For 12 crystals of space group C2/m, the formation energy and net spin moment per atom were calculated with PBE, using GPAW. The results are given in the following table. The column for the mean atomic mass was determined by the formula of each compound, not by the calculations.

| crystal | formation energy (eV/atom) | mean atomic mass (u) | net moment per atom (μB) |
|---|---|---|---|
| Sr3CdFe2O6 | -1.855 | 48.6 | 0.550 |
| V3CrO8 | -2.202 | 27.7 | 0.417 |
| TaMnSi4 | -0.325 | 58.0 | 0.108 |
| Ni3Pd2 | 0.043 | 77.8 | 0.549 |
| Na2CoSnO4 | -1.420 | 36.0 | 0.375 |
| V2Mn2O7 | -2.020 | 29.4 | 0.909 |
| CrFe3 | 0.132 | 54.9 | 0.000 |
| Fe4Ni3 | 0.018 | 57.1 | 1.730 |
| Ba2RuSnO6 | -1.817 | 59.0 | 0.198 |
| Mn5Al2Ga3 | -0.180 | 53.8 | 1.208 |
| AlGaFe2F10 | -2.522 | 28.5 | 0.571 |
| Mn2Fe3 | 0.086 | 55.5 | 1.636 |

On the whole, the formation energy increased with the mean atomic mass, so that crystals with a higher mean atomic mass mostly had a higher formation energy. An exception to this tendency was Ba2RuSnO6: its mean atomic mass was higher than that of CrFe3 (59.0 u against 54.9 u), yet its formation energy was lower (-1.817 eV/atom against 0.132 eV/atom). The 5 crystals that contain oxygen had a mean formation energy of -1.863 eV/atom, against -0.393 eV/atom for the others.